# Density, formation energy and mean nearest-neighbour distance of crystals that contain vanadium

This table holds calculated density, formation energy and mean nearest-neighbour distance for 8 crystals that contain vanadium. The method is PBEsol, the program Quantum ESPRESSO 7.5. The mean atomic mass is not a calculated result but follows from the formula.

| crystal | structure | density (g/cm³) | mean atomic mass (u) | formation energy (eV/atom) | mean nearest-neighbour distance (Å) |
|---|---|---|---|---|---|
| V3Sb7 | Im-3m | 7.89 | 100.51 | −0.03 | 2.7640 |
| V3Au2TeS6 | P-62m | 7.18 | 72.23 | −0.79 | 2.3533 |
| Ta3VC4 | P2_1/m | 12.75 | 80.23 | −0.63 | 2.1583 |
| Ta2V3C5 | P-6m2 | 9.56 | 57.48 | −0.15 | 2.1380 |
| Ca3VN3 | Cmcm | 3.26 | 30.46 | −1.18 | 2.0657 |
| Hf3V3Al6C10 | P-3m1 | 6.78 | 44.10 | −0.39 | 2.0615 |
| Ta2Nb2VMoN6 | P-6 | 10.02 | 64.89 | −1.14 | 2.0500 |
| VWO4 | Pmn2_1 | 7.39 | 49.80 | −2.10 | 1.9305 |

A higher mean atomic mass tends to go with a larger mean nearest-neighbour distance. Against this tendency, Ta2Nb2VMoN6 has a higher mean atomic mass than Ca3VN3 (64.89 u against 30.46 u) and yet a smaller mean nearest-neighbour distance (2.0500 Å against 2.0657 Å). V3Sb7 has the largest mean nearest-neighbour distance, 2.7640 Å, and VWO4 the smallest, 1.9305 Å.

Calculations of this kind do not show whether all these crystals can be made. Some exist only on paper.